The table lists the transverse speed of sound, Young's modulus, Poisson's ratio and longitudinal speed of sound of 17 crystals of four elements, calculated with PET-OMat-S in UPET.

```
crystal       structure  transverse speed of sound (km/s)  Young's modulus (GPa)  Poisson's ratio  longitudinal speed of sound (km/s)
KCrSeS              R3m                              2.84                     76            0.241                                 4.9
Hf4TiCrN6          Cmmm                              3.55                    357            0.257                                 6.2
LiLaCdP2           Pmmm                              2.48                     82            0.264                                 4.4
TaNb3As2P2           Cm                              3.46                    247            0.265                                 6.1
YCoAgB2           I-4m2                              3.23                    193            0.287                                 5.9
Nb2CrWN2           P4mm                              3.68                    361            0.289                                 6.8
TaWMo2N4           Amm2                              3.68                    430            0.300                                 6.9
Cd2Fe3Co3C2        P4mm                              3.05                    208            0.302                                 5.7
Zr2NbNiSi4           Pm                              3.36                    172            0.302                                 6.3
In3AsPN            P3m1                              2.23                     71            0.313                                 4.3
AlIn3BiAs3          R3m                              1.83                     48            0.317                                 3.5
Li2InPTe         P4/mmm                              1.90                     42            0.325                                 3.7
LuFeNiO4            R3m                              2.81                    145            0.341                                 5.7
Be2Cd3TeS4        I-4m2                              1.94                     47            0.372                                 4.3
CoNiSi2Ge2          R3m                              2.41                    100            0.379                                 5.5
CdPb4Te4Se          R3m                              1.11                     26            0.380                                 2.5
Co2NiPd2Si10       Immm                              2.49                     91            0.394                                 6.0
```

The highest Young's modulus belongs to TaWMo2N4, at 430 GPa. The lowest Young's modulus belongs to CdPb4Te4Se, at 26 GPa. The transverse speed of sound mostly follows the Young's modulus: crystals with a higher Young's modulus generally show a higher transverse speed of sound.

Not every pair follows the tendency. CoNiSi2Ge2 has the higher Young's modulus (100 GPa, compared with 76 GPa for KCrSeS), yet its transverse speed of sound is lower (2.41 km/s, compared with 2.84 km/s). If we take only the 4 crystals that contain nitrogen, the mean Young's modulus is 305 GPa. The crystals outside this group give a mean of 114 GPa.